Listed below are 8 films with (11-20) faces with their electron affinity and band gap, all calculated with PBE in VASP.

```
crystal             crystal structure             film  electron affinity (eV)  band gap (eV)
In2BiSb(11-20)                    R3m            9.5 Å                     3.9            0.4
Cs2O(11-20)                      R-3m           12.8 Å                     1.5            0.6
AlGa4Sb5(11-20)                   R3m            4.4 Å                     3.9            1.0
SnPbSe2(11-20)                   R-3m            4.3 Å                     3.4            1.3
Al3Ga2Sb4As(11-20)                R3m            4.3 Å                     3.7            1.3
Cd2SeS(11-20)                    P3m1            8.6 Å                     4.3            1.7
Si3Sn(11-20)                     P3m1  6.1 Å, H-capped                     3.1            2.0
Zn3Cd2SeS4(11-20)                 R3m            4.0 Å                     3.6            2.4
```

Values of electron affinity range from 1.5 eV for Cs2O(11-20) up to 4.3 eV for Cd2SeS(11-20). Sorted by band gap, the crystals fall in no recognizable order of electron affinity.